## Calculated band gap, elastic constant C44, shear modulus and mean nearest-neighbour distance of crystals that contain aluminium

We report the band gap, elastic constant C44, shear modulus and mean nearest-neighbour distance of 6 crystals that contain aluminium, calculated at the r2SCAN+D4 level with VASP.

```
crystal               band gap (eV)  C44 (GPa)  shear modulus (GPa)  mean nearest-neighbour distance (Å)
AlN (zinc blende)               3.9        201                  135                                 1.89
AlB2AsP2 (I-4m2)                0.9        110                   98                                 2.08
AlP (zinc blende)               1.9         68                   52                                 2.36
Al2Au (antifluorite)            0.0         58                   46                                 2.59
GaAlAs2 (P3m1)                  1.3         36                   45                                 2.44
GaAlSb2 (P3m1)                  0.5         26                   33                                 2.65
```

Across the table, the elastic constant C44 spans from 26 GPa in GaAlSb2 up to 201 GPa in AlN. Ordering the crystals by elastic constant C44 gives exactly the same sequence as ordering them by shear modulus, with no exceptions.